Each of the 9 crystals that contain thallium in the table was calculated with PET-MAD-S 1.6 using UPET, and the columns give their elastic constant C33, elastic constant C12, density and Young's modulus.

```
crystal             C33 (GPa)  C12 (GPa)  density (g/cm³)  Young's modulus (GPa)
Lu2ScTl9 (P-3m1)         76.3         43           12.206                   31.2
AlTlBi2 (P4/mmm)         43.9         25            9.466                   23.0
NaIn2TlC2 (P-6m2)        46.4         65            6.559                   57.2
GaTlAsP (R3m)           120.8         36            6.248                   73.7
Tl2BrCl (R-3m)           22.1         13            6.177                   15.1
RbMg2TlF6 (P4/mmm)      128.6         43            5.595                  114.6
CsTlBrF (P4mm)           27.3         11            5.005                   12.4
TiTl2As2S6 (P-3)         32.5         37            4.854                   40.0
CsTiTlBr6 (P3m1)         16.4         11            4.753                   12.1
```

The highest Young's modulus in the table belongs to RbMg2TlF6 (114.6 GPa), the lowest to CsTiTlBr6 (12.1 GPa). As a rule, though not always, a crystal with a higher elastic constant C33 also has a higher Young's modulus. The trend does not hold for Lu2ScTl9 and NaIn2TlC2. With 76.3 GPa, Lu2ScTl9 has the higher elastic constant C33 (against 46.4 GPa for NaIn2TlC2), but its Young's modulus is lower: 31.2 GPa against 57.2 GPa. The 3 crystals that contain bromine have a mean Young's modulus of 13.2 GPa, compared with 56.6 GPa for the rest.

We should keep in mind that such calculations do not show whether every one of these crystals can be made. Some are known only on paper.